The data set covers 10 films with (001) faces. For each of them it gives the ionisation energy and minimum direct gap, calculated with PBEsol+D3(BJ) using GPAW. These calculations start from structures that had already been relaxed with r2SCAN.

```
crystal        crystal structure    film  ionisation energy (eV)  minimum direct gap (eV)
Cs3HF2(001)                 Immm  19.2 Å                    2.92                    2.837
NaIO4(001)                I4_1/a  11.7 Å                    8.18                    2.415
Al2O3(001)                  C2/m  10.9 Å                    6.60                    2.891
MgZnO2(001)             I4_1/amd  10.6 Å                    4.51                    2.845
CsBaI3(001)                 Pnma  10.1 Å                    5.55                    3.702
AlGaInN3(001)               P2_1   9.8 Å                    6.11                    1.628
Na2Be2O3(001)             P2_1/c  12.3 Å                    4.65                    3.108
CaI2(001)                   Pnnm   6.8 Å                    5.64                    3.376
LiH(001)               rock salt  10.1 Å                    3.86                    2.486
NaMgF3(001)                 Pnma   5.3 Å                    7.76                    5.724
```

In this table, minimum direct gap and ionisation energy show no clear relation. A close match in minimum direct gap does not mean a close match in ionisation energy. Cs3HF2(001) has 2.837 eV and Al2O3(001) 2.891 eV, yet the ionisation energy is 2.92 eV for the one and 6.60 eV for the other.

At the top end of the minimum direct gap range stands NaMgF3(001) with 5.724 eV. The bottom end is AlGaInN3(001) with 1.628 eV. The 3 crystals that contain sodium have a mean minimum direct gap of 3.749 eV. For the others, the mean is 2.824 eV.